## Results for point defects in crystals that contain gallium, maximum shift of a host atom, maximum gap near the Fermi level and outward shift of the neighbours

Here are calculated values for 8 point defects in crystals that contain gallium, covering maximum shift of a host atom, maximum gap near the Fermi level and outward shift of the neighbours, obtained with r2SCAN using the unnamed plane-wave code.

| crystal | crystal structure | defect | max. shift of a host atom (Å) | max. gap near the Fermi level (eV) | mean outward shift of neighbours (Å) |
|---|---|---|---|---|---|
| InGaZnO4 | R3m | O vacancy (next to 1 Ga and 3 In), cell of 27 atoms | 0.1 | 0.792 | -0.02 |
| Y6ScGaN8 | C2/m | Sc-on-Y antisite (site 1 of 3), cell of 32 atoms | 0.5 | 0.816 | -0.09 |
| Al4GaIn7N12 | P3m1 | Ga-on-In antisite (site 1 of 3), cell of 24 atoms | 0.2 | 0.861 | -0.15 |
| Ga4SbAsP2 | I-4 | Ga-on-As antisite, cell of 40 atoms | 0.2 | 0.833 | -0.01 |
| Al4GaP5 | Imm2 | P-on-Al antisite (site 2 of 2), cell of 30 atoms | 0.1 | 1.099 | 0.04 |
| Al5GaAs3P3 | P3m1 | As-on-P antisite (site 3 of 3), cell of 48 atoms | 0.1 | 1.643 | 0.05 |
| Al2GaN3 | Cmc2_1 | Al-on-Ga antisite, cell of 48 atoms | 0.1 | 4.005 | -0.05 |
| Al2Ga4P5N | C2 | Ga vacancy (next to 4 P), cell of 35 atoms | 0.3 | 0.829 | -0.14 |

Crystals with a larger outward shift of the neighbours tend to have a smaller maximum shift of a host atom, though the trend is not strict. This does not hold for the Sc-on-Y antisite in Y6ScGaN8 and the Ga-on-In antisite in Al4GaIn7N12: the outward shift of the neighbours of the Sc-on-Y antisite in Y6ScGaN8 is larger (-0.09 Å compared with -0.15 Å), but its maximum shift of a host atom is larger, 0.5 Å against 0.2 Å. The outward shift of the neighbours is largest for the As-on-P antisite in Al5GaAs3P3, at 0.05 Å, and smallest for the Ga-on-In antisite in Al4GaIn7N12, at -0.15 Å. The 4 crystals that contain nitrogen have a mean outward shift of the neighbours of -0.11 Å, against 0.02 Å for the rest.